For 8 crystals of three elements, the effective electron mass and minimum direct gap were calculated with PBE+SOC, using SIESTA. The values are collected below. These values rest on structures relaxed earlier with PBEsol.

```
crystal          electron mass (mₑ)  minimum direct gap (eV)
ZnCdSe2 (P3m1)                  0.1                    0.828
MgCdTe2 (P3m1)                  0.1                    1.266
Ga2InP3 (I-4m2)                 0.1                    1.353
MgCdSe2 (P3m1)                  0.1                    1.459
CdSnSe2 (R3m)                   0.1                    0.819
CsNaH2 (R-3m)                   0.5                    2.449
Si2GeO6 (C2)                    0.6                    4.880
Si2SnO6 (C2)                    0.6                    3.551
```

The effective electron mass and the minimum direct gap tend to go together. A larger effective electron mass usually comes with a larger minimum direct gap. No crystal here has a minimum direct gap above that of Si2GeO6, which is 4.880 eV, and none has one below that of CdSnSe2, which is 0.819 eV.